# The transverse speed of sound and bulk modulus of crystals of three elements from calculation

Below are the transverse speed of sound and bulk modulus of 10 crystals of three elements, obtained from optB88-vdW calculations in CP2K.

<table>
<tr><th>crystal</th><th>structure</th><th>transverse speed of sound (km/s)</th><th>bulk modulus (GPa)</th></tr>
<tr><td>Rb4I3Br</td><td>Pm-3m</td><td>1.3</td><td>12.82</td></tr>
<tr><td>Cs3RbH4</td><td>Pm-3m</td><td>1.6</td><td>11.46</td></tr>
<tr><td>CsRb3H4</td><td>Pm-3m</td><td>1.8</td><td>12.54</td></tr>
<tr><td>KLaTe2</td><td>R-3m</td><td>1.9</td><td>26.96</td></tr>
<tr><td>Cd3PbSe4</td><td>Pm-3m</td><td>2.0</td><td>55.16</td></tr>
<tr><td>HfPdSn</td><td>half-Heusler</td><td>2.3</td><td>120.08</td></tr>
<tr><td>Ga2CdS4</td><td>spinel</td><td>2.3</td><td>72.61</td></tr>
<tr><td>PbZrO3</td><td>cubic perovskite</td><td>3.2</td><td>160.56</td></tr>
<tr><td>Al4As3P</td><td>P-43m</td><td>3.6</td><td>70.88</td></tr>
<tr><td>ZrGeN2</td><td>R-3m</td><td>4.0</td><td>153.89</td></tr>
</table>

No crystal in the table exceeds PbZrO3 in bulk modulus, at 160.56 GPa, and none falls below Cs3RbH4, at 11.46 GPa. Ordered by bulk modulus, the crystals fall roughly into the same order of transverse speed of sound. Compared with Al4As3P, HfPdSn has a higher bulk modulus (120.08 GPa against 70.88 GPa) but a lower transverse speed of sound (2.3 km/s against 3.6 km/s), contrary to the trend. Of the crystals listed, 3 contain rubidium. Their bulk modulus averages 12.27 GPa, that of the others 94.31 GPa.